# Effective electron mass and effective hole mass of single layers, calculated values

For this sheet I ran LDA (VWN) calculations in FLEUR MaX-R8.1 on 6 single layers. The table gives the resulting effective electron mass and effective hole mass. The geometries come from a prior relaxation with rev-vdW-DF2.

```
crystal	electron mass (mₑ)	hole mass (mₑ)
WTe2	0.3	0.424
WS2	0.3	0.417
MoTe2	0.6	0.697
WMoTe4	0.5	0.550
BN	0.9	0.626
MoS2	0.5	0.573
```

The mean effective electron mass is 0.4 mₑ among the 3 crystals that contain tungsten and 0.7 mₑ among the others. Crystals with a larger effective hole mass mostly have a larger effective electron mass as well. I note an exception in MoTe2 and BN: MoTe2 has the larger effective hole mass (0.697 mₑ, against 0.626 mₑ for BN), while its effective electron mass of 0.6 mₑ is smaller than the 0.9 mₑ of BN.